Computed minimum direct gaps: crystals that contain silicon

The table lists minimum direct gaps for 8 crystals that contain silicon, calculated with WC in SIESTA. Before these calculations, each structure was relaxed with r2SCAN. The mean atomic mass follows directly from the composition and was not calculated.

| crystal | mean atomic mass (u) | minimum direct gap (eV) |
|---|---|---|
| SiGeSn2O8 (P2) | 39 | 1.93 |
| HfGa4Si2GeO14 (Cm) | 37 | 2.75 |
| TiSi2C3 (P3m1) | 23 | 1.20 |
| SiGe (Cm) | 50 | 0.70 |
| HfAl4Si2GeO14 (Cm) | 29 | 3.83 |
| Si7Ge (Cm) | 34 | 0.59 |
| HfIn4Si2GeO14 (Cm) | 45 | 2.34 |
| Si5Ge (Pmma) | 36 | 0.59 |

Between the minimum direct gap and the mean atomic mass of these crystals no clear connection appears. Down one group the minimum direct gap falls steadily, as the series HfAl4Si2GeO14 3.83 eV, HfGa4Si2GeO14 2.75 eV, HfIn4Si2GeO14 2.34 eV shows. Among the 3 crystals that contain hafnium, the mean minimum direct gap is 2.97 eV. Among the others it is 1.00 eV.